The table lists the formation energy, shear modulus and transverse speed of sound of 17 crystals that contain silicon. All values were calculated with SevenNet-l3i5 in SevenNet.

| crystal | formation energy (eV/atom) | shear modulus (GPa) | transverse speed of sound (km/s) |
|---|---|---|---|
| Mn6AlSi (Pm-3) | −0.31 | 103.54 | 3.835 |
| ZrHfSiGeO8 (P2) | −2.80 | 85.46 | 3.583 |
| W3SiGe5 (Fmm2) | −0.02 | 84.53 | 2.707 |
| Zr5AlSiC3 (R3m) | −0.78 | 82.06 | 3.826 |
| HfNbCo4Mo2Si4 (Pm) | −0.70 | 76.17 | 2.997 |
| SiCO4 (I4_1md) | −1.82 | 73.54 | 4.994 |
| RuSi (CsCl type) | −0.64 | 71.29 | 2.906 |
| Hf2SiGe3N8 (Cm) | −0.57 | 69.76 | 3.033 |
| HfCo2SiGe (Cmcm) | −0.63 | 46.58 | 2.219 |
| CoNiSiGe (Pmm2) | −0.31 | 45.72 | 2.492 |
| MgZnSiO4 (I2_12_12_1) | −2.40 | 44.04 | 3.463 |
| Si4Ge3SnC2 (Cm) | 0.18 | 32.68 | 2.709 |
| InFe6Si (R-3m) | −0.09 | 31.72 | 2.000 |
| V4Co4SiGe3 (P-43m) | −0.32 | 29.56 | 2.087 |
| SiGe9 (Imm2) | 0.00 | 29.53 | 2.469 |
| CdSiAs2 (I-42d) | −0.14 | 19.70 | 2.015 |
| Y2Si2Se7 (C2/m) | −0.92 | 15.92 | 1.979 |

For shear modulus, Mn6AlSi stands at the top with 103.54 GPa. Y2Si2Se7 stands at the bottom with 15.92 GPa. The shear modulus largely follows the transverse speed of sound. Crystals with a higher transverse speed of sound mostly show a higher shear modulus. An exception is MgZnSiO4. Its transverse speed of sound of 3.463 km/s is higher than the 2.707 km/s of W3SiGe5. Its shear modulus of 44.04 GPa is lower than the 84.53 GPa of W3SiGe5. The transverse speed of sound of W3SiGe5 (2.707 km/s) is close to that of Si4Ge3SnC2 (2.709 km/s). The shear modulus, however, is 84.53 GPa for W3SiGe5 and 32.68 GPa for Si4Ge3SnC2.